Table of density of states near the Fermi level and maximum atomic spin moment for films that contain ruthenium

The following table gives calculated values of density of states near the Fermi level and maximum atomic spin moment for 7 films that contain ruthenium. All calculations used PBEsol and were run in the unnamed code.

```
crystal,crystal structure,film,DOS within 0.2 eV of the Fermi level (states/eV per atom),max. spin moment of an atom (μB)
Al6Ni5Cu4Ru5(110),–,"10 Å, Cu at the surface",0.8,0.122
Ti2Ru2SeO7(010),–,"13 Å, Se at the surface",0.6,0.378
AlCo3Ru2(001),–,"12 Å, Al at the surface",1.3,1.161
Al9Co8CuRu2(101),–,"11 Å, Cu at the surface",0.7,1.469
CoNiPtRu(110),P4mm,3.7 Å,1.5,1.583
Co2RhRu2(11-20),R3m,6.5 Å,1.4,1.669
Co3IrRu2(10-10),P-3m1,6.8 Å,1.4,1.768
```

Of all entries, Co3IrRu2(10-10) has the largest maximum atomic spin moment (1.768 μB) and Al6Ni5Cu4Ru5(110) the smallest (0.122 μB). In general, the larger the maximum atomic spin moment, the higher the density of states near the Fermi level, although the trend is not strict. The trend does not hold for every pair. Co3IrRu2(10-10) has the larger maximum atomic spin moment (1.768 μB against 1.583 μB), yet its density of states near the Fermi level is lower than that of CoNiPtRu(110) (1.4 states/eV per atom against 1.5 states/eV per atom).